The maximum zone-centre phonon frequency without LO shift and minimum direct gap shown here were obtained from r2SCAN calculations in VASP 6.6.1 for 12 crystals of four elements. Unlike the other columns, the mean atomic mass did not come from the calculations, since it follows from the formula alone.

```
crystal      structure  max. phonon at Γ, no LO shift (cm⁻¹)  mean atomic mass (u)  minimum direct gap (eV)
HgPbTeSe          P3m1                                 144.3                   154                    0.467
YScBN3            P3m1                                 727.3                    31                    1.674
HgPbTeSe           R3m                                 143.2                   154                    0.478
SrTi2SnO6         P4mm                                 830.9                    40                    2.502
TaPbAsO6          P312                                 764.0                    62                    1.974
InCdPS             R3m                                 316.4                    73                    1.146
K2Mg2SbP          P4mm                                 307.3                    47                    1.682
Al3Ga2InSb6         Pm                                 325.8                    89                    0.849
B5SbAs2P2         Imm2                                 754.9                    39                    0.566
K2GaBO4          F-43m                                1038.8                    28                    4.179
AlGaIn2As4       P-42m                                 338.9                    78                    0.737
Ga2Cu2TeS3          C2                                 336.9                    61                    0.977
```

K2GaBO4 came out with the largest minimum direct gap, 4.179 eV, and HgPbTeSe (P3m1) with the smallest minimum direct gap, 0.467 eV. Crystals with a larger minimum direct gap tended to have a lower mean atomic mass. The trend was broken by TaPbAsO6 and B5SbAs2P2: although the minimum direct gap of TaPbAsO6 (1.974 eV) was larger than that of B5SbAs2P2 (0.566 eV), its mean atomic mass (62 u) was higher than that of B5SbAs2P2 (39 u). Splitting the table into the 3 crystals that contain oxygen and the rest gave a mean minimum direct gap of 2.885 eV for the first group and 0.953 eV for the second.